Ionisation energy, band gap and electron affinity of films with (010) faces

Using SIESTA with BLYP, the ionisation energy, band gap and electron affinity were calculated for 11 films with (010) faces, and the results are collected in the table below. For the relaxation of the crystal structures, PBEsol was used, a different method from the one behind these values.

| crystal | crystal structure | film | ionisation energy (eV) | band gap (eV) | electron affinity (eV) |
|---|---|---|---|---|---|
| GeSnO4(010) | Cmmm | 9.8 Å | 6.9 | 0.843 | 6.0 |
| Ga3SbAs2(010) | Cc | 7.1 Å | 4.4 | 0.930 | 3.5 |
| Ta2WMoN4(010) | Cm | 6.1 Å | 3.4 | 0.178 | 3.2 |
| Na2MnCl4(010) | Pbam | 11.8 Å | 5.0 | 1.813 | 3.2 |
| YTaO4(010) | P2/c | 10.8 Å | 7.2 | 4.122 | 3.1 |
| Sc2AlInN4(010) | Cm | 7.8 Å | 3.5 | 0.491 | 3.0 |
| ZrTiPb2O6(010) | Amm2 | 12.0 Å | 5.1 | 2.490 | 2.6 |
| Sc3AlN4(010) | C2/m | 7.7 Å | 2.9 | 0.596 | 2.3 |
| TaNO(010) | P2_1/c | 7.5 Å | 2.8 | 0.737 | 2.1 |
| ZrHfO4(010) | Pmmn | 7.1 Å | 5.5 | 3.478 | 2.0 |
| ScAlN2(010) | C2/m | 6.0 Å | 3.4 | 1.387 | 2.0 |

Among these crystals, the band gap is largest for YTaO4(010) (4.122 eV) and smallest for Ta2WMoN4(010) (0.178 eV). There is a general tendency for the ionisation energy and the band gap to rise together, so a higher ionisation energy usually comes with a larger band gap. GeSnO4(010) departs from this tendency: its ionisation energy is higher than that of Na2MnCl4(010) (6.9 eV against 5.0 eV), yet its band gap is smaller (0.843 eV against 1.813 eV). The 5 crystals that contain nitrogen have a mean band gap of 0.678 eV, while the others have a mean band gap of 2.279 eV.